For this screening we calculated the volume per atom, elastic constant C12 and elastic constant C44 of 10 crystals that contain cadmium using PBEsol as implemented in VASP, and the results are collected in the table.

```json
[
  {"crystal": "Ga2CdTe4 (I-4)", "volume per atom (Å³)": 31.376, "C12 (GPa)": 19.06, "C44 (GPa)": 25.3},
  {"crystal": "ZrCdAu6Se6 (R3)", "volume per atom (Å³)": 24.234, "C12 (GPa)": 12.36, "C44 (GPa)": 14.6},
  {"crystal": "BeCd2Se3 (I-4m2)", "volume per atom (Å³)": 24.024, "C12 (GPa)": 32.19, "C44 (GPa)": 25.5},
  {"crystal": "CaCd3 (Cu3Au type)", "volume per atom (Å³)": 23.650, "C12 (GPa)": 37.66, "C44 (GPa)": 27.6},
  {"crystal": "LiCdAs (half-Heusler)", "volume per atom (Å³)": 20.251, "C12 (GPa)": 34.48, "C44 (GPa)": 36.2},
  {"crystal": "CdAg2Au (Heusler)", "volume per atom (Å³)": 17.426, "C12 (GPa)": 123.18, "C44 (GPa)": 64.0},
  {"crystal": "ZnCdNF (P3m1)", "volume per atom (Å³)": 14.695, "C12 (GPa)": 92.38, "C44 (GPa)": 17.4},
  {"crystal": "GaIn3Cd2O8 (R-3m)", "volume per atom (Å³)": 13.302, "C12 (GPa)": 120.62, "C44 (GPa)": 42.9},
  {"crystal": "Sc2CdO4 (spinel)", "volume per atom (Å³)": 12.930, "C12 (GPa)": 128.32, "C44 (GPa)": 75.5},
  {"crystal": "V2Cd2O7 (Fd-3m)", "volume per atom (Å³)": 11.107, "C12 (GPa)": 133.85, "C44 (GPa)": 96.2}
]
```

On the whole, the elastic constant C12 and the volume per atom run against each other: where the elastic constant C12 is higher, the volume per atom tends to be smaller. Not every crystal fits, though. Ga2CdTe4 has an elastic constant C12 of 19.06 GPa against 12.36 GPa for ZrCdAu6Se6, but its volume per atom, at 31.376 Å³, is larger than the 24.234 Å³ of ZrCdAu6Se6. Among these crystals, Ga2CdTe4 has the largest volume per atom, at 31.376 Å³, while V2Cd2O7 has the smallest volume per atom, at 11.107 Å³. For the 3 entries that contain oxygen, the mean volume per atom comes to 12.446 Å³, while the remaining crystals average 22.237 Å³.